# Point defects in crystals that contain phosphorus: calculated distance to the site's neighbours and maximum gap near the Fermi level

The table lists the distance to the site's neighbours and maximum gap near the Fermi level of 20 point defects in crystals that contain phosphorus, calculated with r2SCAN in GPAW.

| crystal | crystal structure | defect | mean distance to neighbours (Å) | max. gap near the Fermi level (eV) |
|---|---|---|---|---|
| In4SbP3 | P-43m | As-doped, cell of 32 atoms | 2.6535 | 0.31 |
| Al4As3P | Pmm2 | 12.5% Pb | 2.7554 | 0.45 |
| NbFeP | half-Heusler | 25% Te | 2.4946 | 0.51 |
| GaBP2 | R3m | 14.3% Cd | 2.4085 | 0.54 |
| AlGa4As2P3 | Imm2 | 25% Ge | 2.4388 | 0.67 |
| AlGeP | P3m1 | Sn-doped, cell of 24 atoms | 2.5641 | 0.72 |
| CdP2 | I4_122 | 25% Ag | 2.5681 | 0.83 |
| B2PN | P-4m2 | C-doped, cell of 32 atoms | 1.6319 | 0.84 |
| Al3As2P | P3m1 | 16.7% Sn | 2.7005 | 0.87 |
| Li4Zn4As3P | P-43m | In-doped, cell of 24 atoms | 2.6746 | 0.99 |
| GaAlP2 | Cm | 25% Ni | 2.2167 | 1.09 |
| AlInAsP | R3m | Ge-doped, cell of 28 atoms | 2.5306 | 1.21 |
| B6P5N | Cm | 6.67% S | 1.9915 | 1.33 |
| Al6SbAs4P | C222 | 12.5% Te | 2.7039 | 1.37 |
| Al2In2AsP3 | Pm | Se-doped, cell of 32 atoms | 2.6251 | 1.46 |
| Al2GaAs2P | Pm | Se-doped, cell of 24 atoms | 2.5544 | 1.56 |
| Na3AlP2 | Ibam | 12.5% Te | 2.8416 | 1.80 |
| Al4AsP3 | Pm | 25% Zn | 2.3878 | 1.81 |
| AlP | zinc blende | Se-doped, cell of 54 atoms | 2.5233 | 1.95 |
| Al3Ga3PN5 | P1 | 20% S | 2.3682 | 2.01 |

No clear trend links the distance to the site's neighbours to the maximum gap near the Fermi level here. The distance to the site's neighbours is almost equal for Sn-doped AlGeP and Se-doped AlP, at 2.5641 Å and 2.5233 Å. Their maximum gaps near the Fermi level differ clearly, at 0.72 eV and 1.95 eV. Na3AlP2 with 12.5% Te has the largest distance to the site's neighbours in the set, 2.8416 Å, while C-doped B2PN has the smallest distance to the site's neighbours, 1.6319 Å. Crystals that contain nitrogen, 3 in number, have a mean distance to the site's neighbours of 1.9972 Å, while the rest average 2.5671 Å.